For 17 crystals that contain tin, the table gives density and volume per atom as calculated with rigid-ion Morse in LAMMPS.

```
crystal      structure  density (g/cm³)  volume per atom (Å³)
Ge3SnO8            R-3             6.78                 9.487
SnSiO4            Cmmm             5.79                10.080
GeSnO4            P2/c             6.72                10.523
BaAl2SnO6       P4/mmm             6.27                10.749
Mg2SiSnO6           Cc             4.40                11.006
Zn2SnO4         spinel             6.62                11.239
Zr2SiSnO8         Imm2             5.48                11.540
Zr2GeSnO8         Cmm2             5.94                11.698
ZrSnO4            Cmmm             6.12                12.385
Ca2ZrSnO6         I4/m             4.95                12.947
Ba3Al2SnO8          Cm             6.20                13.639
Sr4Zr3SnO12       P4/m             5.57                13.940
Zn4Ge3SnO12         Cm             4.54                14.463
Si4GeSnO12        C222             2.89                15.796
SnO2              Pccn             4.62                18.038
SnSiO4          P4_122             2.61                22.383
GeSn3O8           P3m1             2.88                26.725
```

A tendency is clear: where the density is higher, the volume per atom is mostly smaller. Against the trend, the volume per atom of Ba3Al2SnO8 (13.639 Å³) is larger than that of Mg2SiSnO6 (11.006 Å³), even though the density of Ba3Al2SnO8 is higher, 6.20 g/cm³ against 4.40 g/cm³. Why is Ba3Al2SnO8 denser than Mg2SiSnO6 despite its larger volume per atom? Its mean atomic mass is 51 u, against 29 u for Mg2SiSnO6, and since density is mean atomic mass over volume per atom, this difference in mass is the reason.